### Effective hole mass, minimum direct gap and effective electron mass across crystals that contain niobium, as calculated

Using LDA as implemented in SIESTA, we computed the effective hole mass, minimum direct gap and effective electron mass of 6 crystals that contain niobium, and the table shows them side by side. The atomic positions and cell shapes were taken from r2SCAN relaxations done beforehand. Mean atomic masses are fixed by the formula alone and are not outputs of the calculations.

```json
[
  {"crystal": "TaNbAg2O6 (R-3)", "hole mass (mₑ)": 1.75, "minimum direct gap (eV)": 1.500, "mean atomic mass (u)": 58.56, "electron mass (mₑ)": 0.422},
  {"crystal": "YNbO4 (P2/c)", "hole mass (mₑ)": 1.73, "minimum direct gap (eV)": 3.637, "mean atomic mass (u)": 40.97, "electron mass (mₑ)": 1.871},
  {"crystal": "Li2TaNbO6 (R-3)", "hole mass (mₑ)": 1.65, "minimum direct gap (eV)": 2.887, "mean atomic mass (u)": 38.37, "electron mass (mₑ)": 0.593},
  {"crystal": "Sr2ScNbO6 (P4/mmm)", "hole mass (mₑ)": 1.49, "minimum direct gap (eV)": 0.856, "mean atomic mass (u)": 40.91, "electron mass (mₑ)": 0.406},
  {"crystal": "Ba3MgNb2O9 (P-3m1)", "hole mass (mₑ)": 1.21, "minimum direct gap (eV)": 2.909, "mean atomic mass (u)": 51.07, "electron mass (mₑ)": 0.716},
  {"crystal": "TaNbH2O6 (R-3)", "hole mass (mₑ)": 0.75, "minimum direct gap (eV)": 2.572, "mean atomic mass (u)": 37.19, "electron mass (mₑ)": 0.525}
]
```

Sort the rows by effective electron mass or by minimum direct gap, and the sequence comes out identical either way. At the top stands YNbO4, whose minimum direct gap of 3.637 eV is the largest in the table. At the other end lies Sr2ScNbO6, at 0.856 eV.